The table lists the density, volume per atom and maximum zone-centre phonon frequency without LO shift of 10 crystals of space group I-4, which we calculate with GFN1-xTB in tblite.

| crystal | density (g/cm³) | volume per atom (Å³) | max. phonon at Γ, no LO shift (cm⁻¹) |
|---|---|---|---|
| Al4As2PN | 3.4 | 18.62 | 457.9 |
| In5As4P | 5.4 | 27.75 | 325.5 |
| Al5AsP4 | 2.6 | 21.44 | 397.7 |
| Ga4SbAs5 | 5.1 | 25.23 | 217.1 |
| Al5As4P | 3.6 | 21.57 | 400.0 |
| TiSi5N8 | 3.4 | 10.40 | 795.6 |
| Si5CN8 | 3.3 | 9.47 | 829.3 |
| Al5SbP4 | 2.9 | 21.86 | 413.7 |
| AlGa4As5 | 4.8 | 23.55 | 316.9 |
| Ga5As4P | 4.8 | 23.69 | 302.3 |

At 829.3 cm⁻¹, the maximum zone-centre phonon frequency without LO shift of Si5CN8 exceeds that of every other crystal here, and at 217.1 cm⁻¹, the maximum zone-centre phonon frequency without LO shift of Ga4SbAs5 falls below all the rest. Crystals with a larger volume per atom mostly have a lower maximum zone-centre phonon frequency without LO shift. An exception is In5As4P, whose volume per atom of 27.75 Å³ is larger than that of Ga5As4P (23.69 Å³), while its maximum zone-centre phonon frequency without LO shift, 325.5 cm⁻¹, is higher than that of Ga5As4P, 302.3 cm⁻¹. Averaged over the 3 crystals that contain nitrogen, the maximum zone-centre phonon frequency without LO shift comes to 694.3 cm⁻¹, against 339.0 cm⁻¹ for the rest. In Al5As4P 400.0 cm⁻¹, Ga5As4P 302.3 cm⁻¹, In5As4P 325.5 cm⁻¹, the maximum zone-centre phonon frequency without LO shift changes direction along the group.